### Crystals of three elements: degree of spin polarisation near the Fermi level and density of states near the Fermi level

This brief covers 9 crystals of three elements. Their degree of spin polarisation near the Fermi level and density of states near the Fermi level, as listed in the table, were calculated with PBEsol in FLEUR MaX-R8.1. Unlike the other columns, the mean atomic mass is determined by the formula alone.

| crystal | mean atomic mass (u) | degree of spin polarisation (%) | DOS within 0.2 eV of the Fermi level (states/eV per atom) |
|---|---|---|---|
| Hf2FePt3 (R-3m) | 166 | 61.50 | 0.88 |
| LiTbPb (half-Heusler) | 124 | 95.87 | 3.77 |
| EuMg2Bi2 (P-3m1) | 124 | 98.13 | 0.64 |
| FePd6Pt (P4/mmm) | 111 | 18.40 | 1.18 |
| VCo4Ru5 (P4/mmm) | 79 | 36.59 | 1.35 |
| Fe3Ni3Sn2 (P-6m2) | 73 | 43.16 | 0.84 |
| MnFeNi2 (I-4m2) | 57 | 16.18 | 0.95 |
| ZnCr2Ni (P4/mmm) | 57 | 9.74 | 1.22 |
| CoNi3B2 (Fmm2) | 43 | 14.36 | 0.73 |

The table shows a tendency for mean atomic mass and degree of spin polarisation near the Fermi level to increase together: where the mean atomic mass is higher, the degree of spin polarisation near the Fermi level is mostly higher. The tendency does not hold for FePd6Pt compared with Fe3Ni3Sn2. Although the mean atomic mass of FePd6Pt is higher, 111 u as opposed to 73 u, its degree of spin polarisation near the Fermi level of 18.40 % is lower than the 43.16 % of Fe3Ni3Sn2.